**Crystals of space group I4/mmm: calculated densities of states near the Fermi level**

I ran PBE+SOC calculations in FLEUR for 9 crystals of space group I4/mmm, and the table below gives the densities of states near the Fermi level that came out of them. Before these calculations, the structures were relaxed with PBE. The column with the mean atomic mass needs no calculation, as it is fixed by the formula.

\begin{tabular}{lrr}
\hline
crystal & mean atomic mass (u) & DOS within 0.2 eV of the Fermi level (states/eV per atom) \\
\hline
TaW2Mo2 & 148.11 & 0.37 \\
TaNb2W2 & 146.89 & 0.81 \\
TaCo2W2 & 133.30 & 1.13 \\
TaCr2W2 & 130.52 & 0.45 \\
TaAl2Pt & 107.50 & 0.61 \\
In2Cu & 97.73 & 0.42 \\
In2Ni & 96.11 & 0.57 \\
TaAl2Cu & 74.61 & 1.06 \\
TiTaAl2 & 70.70 & 0.64 \\
\hline
\end{tabular}

In this set of crystals, knowing the density of states near the Fermi level tells you little about the mean atomic mass.